### Change in volume per atom, maximum atomic spin moment and distance to the site's neighbours of point defects in crystals that contain oxygen

We calculated the change in volume per atom, maximum atomic spin moment and distance to the site's neighbours of 14 point defects in crystals that contain oxygen with HISS, using the unnamed code. The table collects the results.

```
crystal	crystal structure	defect	change in volume (%)	max. spin moment of an atom (μB)	mean distance to neighbours (Å)
BiFeO3	R3c	Cr-doped, cell of 40 atoms	-3.2	4.15	2.0991
HfO2	P4_2/nmc	12.5% Co	-1.4	3.37	1.8249
Si2N2O	Cmc2_1	Co-doped, cell of 40 atoms	1.8	3.01	1.8500
Ta2O5	C2/c	25% Ir	-1.8	1.03	1.9345
HfSiO4	I4_1/amd	12.5% V	-1.6	0.95	2.0933
Ga2O3	C2/m	25% Ni	-2.4	0.86	1.9473
YCuO2	R-3m	Ti-doped, cell of 28 atoms	-3.3	0.81	2.1053
CdO	rock salt	Cu-doped, cell of 32 atoms	-1.2	0.78	2.2165
NbGaO4	P2/c	Mo-doped, cell of 48 atoms	-0.1	0.58	1.9608
SrZrO3	Pnma	4.17% P	3.4	0.51	2.4632
TiO2	Pnma	6.25% Sb	1.3	0.36	1.9589
YAlO3	Pnma	Sn-doped, cell of 40 atoms	5.0	0.26	2.1350
La2MgGeO6	R-3	Bi-doped, cell of 70 atoms	3.0	0.22	2.1246
SiO2	C2/c	4.17% Br	6.0	0.14	2.5005
```

Crystals with a larger change in volume per atom mostly have a smaller maximum atomic spin moment. HfO2 with 12.5% Co and Ti-doped YCuO2 go against this. HfO2 with 12.5% Co has the larger change in volume per atom, -1.4 % to -3.3 %, while its maximum atomic spin moment of 3.37 μB is larger than the 0.81 μB of Ti-doped YCuO2. Co-doped Si2N2O and Ga2O3 with 25% Ni also break the tendency. Co-doped Si2N2O has the larger change in volume per atom of the two, 1.8 % against -2.4 %, while its maximum atomic spin moment of 3.01 μB is larger than the 0.86 μB of Ga2O3 with 25% Ni. The maximum atomic spin moment ranges from 0.14 μB for SiO2 with 4.17% Br up to 4.15 μB for Cr-doped BiFeO3.